# Calculated band gaps of crystals that contain oxygen

The table below lists the band gaps of 10 crystals that contain oxygen, calculated with WC in Quantum ESPRESSO. Structural relaxation was carried out separately, using r2SCAN, before the properties were calculated. The calculations do not produce the mean atomic mass, which is determined by the formula of each crystal.

```
crystal     structure  mean atomic mass (u)  band gap (eV)
TaO2         P4_2/mnm                    71           0.00
CaTa2Bi2O9     I4/mmm                    69           2.10
Ba2FeMoO6       Fm-3m                    52           0.00
HfTi2WO8         C2/m                    49           0.00
HfSiO4        P-42_1m                    45           3.14
ZrO2         P4_2/mnm                    41           3.55
Ti2VWO8          Cmm2                    38           0.00
SnSiO4           P321                    35           2.35
SiGeO4          F-43m                    27           4.34
SiO2           P6_222                    20           5.72
```

The mean band gap is 3.89 eV among the 4 crystals that contain silicon and 0.94 eV among the rest. There is a broad tendency for a higher mean atomic mass to go with a smaller band gap. For CaTa2Bi2O9 and Ti2VWO8 the pattern is reversed: CaTa2Bi2O9 has the higher mean atomic mass (69 u vs 38 u) but the larger band gap (2.10 eV vs 0.00 eV). A second departure from the trend is found for ZrO2 and SnSiO4. Although the mean atomic mass of ZrO2 is higher (41 u compared with 35 u), its band gap is larger, at 3.55 eV against 2.35 eV for SnSiO4.

The band gaps from WC should be read as typically smaller than the measured ones.